Values of Young's modulus, Debye temperature and density of states near the Fermi level for 8 crystals of two elements. They were calculated in VASP with r2SCAN.

```
crystal              Young's modulus (GPa)  elastic Debye temperature (K)  DOS within 0.2 eV of the Fermi level (states/eV per atom)
PdS (wurtzite)                        20.1                            136                                                      0.849
V2Al (I4/mmm)                        243.6                            600                                                      0.838
LuAl2 (cubic Laves)                  171.7                            405                                                      0.561
YNi2 (cubic Laves)                   131.0                            345                                                      0.489
GeC (rock salt)                      313.2                            658                                                      0.387
NiSi (P4/mmm)                         81.0                            316                                                      0.381
CdPd (WC type)                        88.1                            227                                                      0.372
TaIr3 (Cu3Au type)                   554.5                            437                                                      0.318
```

GeC has the highest Debye temperature in the table, 658 K. PdS has the lowest Debye temperature, 136 K. A higher Young's modulus mostly goes with a higher Debye temperature in this table. An example that breaks the trend is CdPd, whose Young's modulus of 88.1 GPa is higher than the 81.0 GPa of NiSi, but whose Debye temperature of 227 K is lower than the 316 K of NiSi.